**Crystals of two elements: volume per atom and density**

For 7 crystals of two elements we calculated the volume per atom and density with PBE, using VASP, and collected the results in the table below. The mean atomic mass is included for reference. It follows from the formula and involves no calculation of the crystal.

\begin{tabular}{lrrr}
\hline
crystal & volume per atom (Å³) & density (g/cm³) & mean atomic mass (u) \\
\hline
AlAs4 (P-4m2) & 24.50 & 4.4 & 65.33 \\
AlAs5 (P-3m1) & 23.95 & 4.6 & 66.93 \\
MoPb (CsCl type) & 19.88 & 12.7 & 151.57 \\
Sc3H (Cmmm) & 18.34 & 3.1 & 33.97 \\
BaO3 (Cu3Au type) & 16.29 & 4.7 & 46.33 \\
Si5F (P-62m) & 14.30 & 3.1 & 26.57 \\
Si3B4 (P-6) & 13.83 & 2.2 & 18.21 \\
\hline
\end{tabular}

The largest volume per atom here is that of AlAs4, 24.50 Å³, and the smallest is that of Si3B4, 13.83 Å³. As a rule, the volume per atom is larger where the mean atomic mass is higher. This is a tendency, not a strict law. MoPb and AlAs4 go against this tendency. MoPb has the higher mean atomic mass of the two (151.57 u against 65.33 u), yet its volume per atom (19.88 Å³) is smaller than that of AlAs4 (24.50 Å³).